The following table contains calculated values of the ionisation energy, electron affinity and minimum direct gap for 6 films with (11-20) faces that contain germanium. The calculations were carried out in GPAW 26.7.0 with rSCAN. Prior to these calculations, all structures were relaxed with PBEsol.

```
crystal         crystal structure             film  ionisation energy (eV)  electron affinity (eV)  minimum direct gap (eV)
Ge(11-20)                P6_3/mmc  4.0 Å, H-capped                     5.6                    2.63                      3.3
Si2Ge(11-20)                 P3m1  3.9 Å, H-capped                     5.2                    2.85                      2.4
Ge3Sn(11-20)                 P3m1  6.2 Å, H-capped                     5.2                    3.17                      2.2
SiGe(11-20)                  R-3m  7.9 Å, H-capped                     4.8                    3.35                      1.4
GeTe(11-20)                   R3m           10.4 Å                     4.9                    4.24                      0.7
BeGeAs2(11-20)               P3m1            9.5 Å                     5.4                    4.75                      0.8
```

In this set, the electron affinity is largest for BeGeAs2(11-20) and smallest for Ge(11-20), with values of 4.75 eV and 2.63 eV. As a rule, the crystals with the larger minimum direct gap are those with the smaller electron affinity. An exception is found in BeGeAs2(11-20) and GeTe(11-20): BeGeAs2(11-20) has the larger minimum direct gap of the two (0.8 eV against 0.7 eV), yet its electron affinity is larger than that of GeTe(11-20) (4.75 eV against 4.24 eV).